Lattice parameters a of crystals of space group R-3m that contain oxygen

For 6 crystals of space group R-3m that contain oxygen, the lattice parameters a were calculated with vdW-DF3-opt1 in Quantum ESPRESSO 7.5 and are given in the table. The mean atomic mass is not a calculated result but follows from the formula.

```
crystal   a (Å)  mean atomic mass (u)
PdRuO2   2.8384                    60
SrZnO2   3.7841                    46
PdIrO2   3.1181                    83
PdRhO2   3.0231                    60
BaZnO2   4.0699                    59
CoPdO2   2.8105                    49
```

A lattice parameter a of 4.0699 Å is calculated for BaZnO2, the largest value in the table. The smallest, 2.8105 Å, belongs to CoPdO2. No systematic connection between the lattice parameter a and the mean atomic mass can be made out from the values listed.